A table of formation energy and mean nearest-neighbour distance for crystals of space group R3m

Here we look at 21 crystals of space group R3m. Their formation energy and mean nearest-neighbour distance, as listed below, are results of calculations with PET-OMat-S, performed in UPET. The mean atomic mass given in the table is not a result of the calculations. It follows directly from the chemical formula.

| crystal | formation energy (eV/atom) | mean nearest-neighbour distance (Å) | mean atomic mass (u) |
|---|---|---|---|
| MgCd3Te4 | −0.57 | 2.850 | 109.0 |
| NaGeI3 | −0.74 | 2.848 | 95.3 |
| SrAg4SbP | −0.28 | 2.786 | 96.0 |
| La2CeIr9 | −0.56 | 2.766 | 179.0 |
| MgSnSeS | −0.82 | 2.765 | 63.5 |
| TaNbW5Mo | −0.06 | 2.751 | 161.1 |
| In5Sb3P2 | −0.11 | 2.711 | 100.1 |
| MgSnAs2 | −0.26 | 2.616 | 73.2 |
| GaIn3As3P | −0.22 | 2.586 | 83.7 |
| Li2MgSiGe2 | −0.15 | 2.555 | 35.3 |
| Si3Ge5Sn2 | 0.08 | 2.484 | 68.5 |
| Zr2Co2SbP | −0.84 | 2.466 | 75.5 |
| Al2In3As4N | −0.16 | 2.439 | 71.2 |
| Si3Ge2 | 0.02 | 2.404 | 45.9 |
| BeGeAs2 | −0.13 | 2.325 | 57.9 |
| CoNiPtSi3 | −0.36 | 2.324 | 66.2 |
| In2PN | 0.07 | 2.298 | 68.7 |
| ZrNbMoC2 | −0.51 | 2.204 | 60.8 |
| Li3Ti2Ir3B | −0.37 | 2.171 | 78.2 |
| ZrSi3Ge2C2 | 0.11 | 2.143 | 43.1 |
| Si2GeN4 | −0.66 | 1.858 | 26.4 |

- When we compare mean nearest-neighbour distance and mean atomic mass, we find that the two tend to rise together: a larger mean nearest-neighbour distance mostly goes with a higher mean atomic mass.
- The tendency does not hold for every pair. Compare Li2MgSiGe2 and Li3Ti2Ir3B: Li2MgSiGe2 has the larger mean nearest-neighbour distance (2.555 Å against 2.171 Å), while its mean atomic mass is lower (35.3 u against 78.2 u).
- Compare MgSnSeS with TaNbW5Mo. With a mean nearest-neighbour distance of 2.765 Å and 2.751 Å respectively, they are very close in this respect, whereas the mean atomic mass is 63.5 u for MgSnSeS and 161.1 u for TaNbW5Mo.
- The mean nearest-neighbour distance ranges from 1.858 Å for Si2GeN4 to 2.850 Å for MgCd3Te4.